Results for crystals of two elements: longitudinal speed of sound and elastic constant C12

We start with 12 crystals of two elements. Their longitudinal speed of sound and elastic constant C12 were calculated with MACE-MPA-0 in MACE 0.3.16, and the table shows the results.

| crystal | structure | longitudinal speed of sound (km/s) | C12 (GPa) |
|---|---|---|---|
| BN | zinc blende | 14.9 | 184.9 |
| Si7C | P-43m | 7.3 | 65.6 |
| ScS | rock salt | 7.2 | 26.5 |
| Si3P4 | P-43m | 6.9 | 55.3 |
| TaRu3 | Cu3Au type | 5.6 | 205.7 |
| CeS | rock salt | 4.6 | 8.9 |
| Ta2Ga | P6_3/mmc | 4.6 | 204.6 |
| Fe3Pt | Cu3Au type | 4.5 | 155.9 |
| HfMn | CsCl type | 4.3 | 72.5 |
| Al3Te4 | Fd-3m | 4.0 | 43.0 |
| InAs | zinc blende | 3.9 | 44.9 |
| HfPd | CsCl type | 3.8 | 124.2 |

Of all the crystals in the table, TaRu3 has the highest elastic constant C12, at 205.7 GPa, and CeS the lowest elastic constant C12, at 8.9 GPa. The longitudinal speed of sound and the elastic constant C12 seem to vary independently in this set of crystals, with no clear pattern linking them.